### Elastic constant C11, Young's modulus, elastic constant C12 and minimum optical phonon frequency of crystals that contain silicon

We calculated the elastic constant C11, Young's modulus, elastic constant C12 and minimum optical phonon frequency of 15 crystals that contain silicon with LDA, using VASP 6.6.1. The results are summarized in the table.

| crystal | C11 (GPa) | Young's modulus (GPa) | C12 (GPa) | min. optical phonon at Γ (cm⁻¹) |
|---|---|---|---|---|
| Ti3NiSi8 (Pm-3m) | 133.0 | 85.6 | 102 | -71.8 |
| SiPbS4 (P-4m2) | 121.3 | 41.5 | 8 | 26.1 |
| SiO2 (P4_12_12) | 40.3 | 47.6 | 6 | 45.5 |
| Sc3AlSi (Pm-3m) | 188.6 | 106.5 | 8 | 56.4 |
| Si2Ge3Sn (I-4m2) | 144.2 | 116.2 | 25 | 58.1 |
| Si7PbC8 (P3m1) | 440.1 | 377.7 | 108 | 60.1 |
| SiGe (R-3m) | 172.0 | 142.9 | 47 | 76.5 |
| Si5Sn (I-4m2) | 161.5 | 128.6 | 33 | 78.8 |
| Si3Sn (P-4m2) | 148.9 | 119.1 | 31 | 93.8 |
| Si3Ge (P-4m2) | 179.7 | 149.0 | 32 | 119.0 |
| TaSi2C3 (I-4m2) | 406.9 | 221.2 | 78 | 147.6 |
| WSi2 (P6_222) | 470.5 | 398.4 | 94 | 157.4 |
| HfSiC2 (P3m1) | 299.1 | 171.5 | 107 | 162.3 |
| MgZnSi2O6 (R3) | 461.1 | 282.3 | 165 | 165.9 |
| SnSiO4 (I-4m2) | 312.9 | 192.3 | 126 | 168.6 |

- The minimum optical phonon frequency ranges from -71.8 cm⁻¹ for Ti3NiSi8 to 168.6 cm⁻¹ for SnSiO4.
- On the whole, the Young's modulus and the minimum optical phonon frequency rise together: a higher Young's modulus mostly goes with a higher minimum optical phonon frequency.
- One exception is Si7PbC8. Its Young's modulus of 377.7 GPa is higher than the 149.0 GPa of Si3Ge, but its minimum optical phonon frequency, 60.1 cm⁻¹, is lower than that of Si3Ge, 119.0 cm⁻¹.

When reading the phonon frequencies in this table, treat a negative value as an imaginary frequency. It indicates that this form of the structure is not stable.